For 11 crystals of space group P3m1, the Young's modulus, longitudinal speed of sound, elastic constant C13 and transverse speed of sound were calculated with SevenNet-l3i5 in SevenNet and are given in the table.

| crystal | Young's modulus (GPa) | longitudinal speed of sound (km/s) | C13 (GPa) | transverse speed of sound (km/s) |
|---|---|---|---|---|
| LaLuSO2 | 49 | 3.455 | 20.56 | 1.797 |
| Zn2CdHgS4 | 51 | 4.053 | 41.19 | 1.918 |
| MgZn2Se3 | 47 | 4.110 | 32.86 | 2.008 |
| Ga2InAs2P | 76 | 4.435 | 33.24 | 2.459 |
| HfWC | 226 | 4.944 | 201.70 | 2.397 |
| AlCoCuIr | 180 | 5.052 | 112.81 | 2.482 |
| Hf3W3Si2C4 | 200 | 5.059 | 179.69 | 2.455 |
| VWC | 241 | 5.757 | 218.33 | 2.798 |
| NbMoN2 | 312 | 7.528 | 201.97 | 3.724 |
| VMoN2 | 329 | 7.874 | 202.08 | 4.050 |
| YScAlN3 | 237 | 7.907 | 94.86 | 4.365 |

As a tendency, the Young's modulus increases with the elastic constant C13. The tendency does not hold for Hf3W3Si2C4 and YScAlN3. Although Hf3W3Si2C4 has a higher elastic constant C13, 179.69 GPa against 94.86 GPa, its Young's modulus of 200 GPa is lower than the 237 GPa of YScAlN3. Of all entries, VWC has the highest elastic constant C13 (218.33 GPa) and LaLuSO2 the lowest elastic constant C13 (20.56 GPa).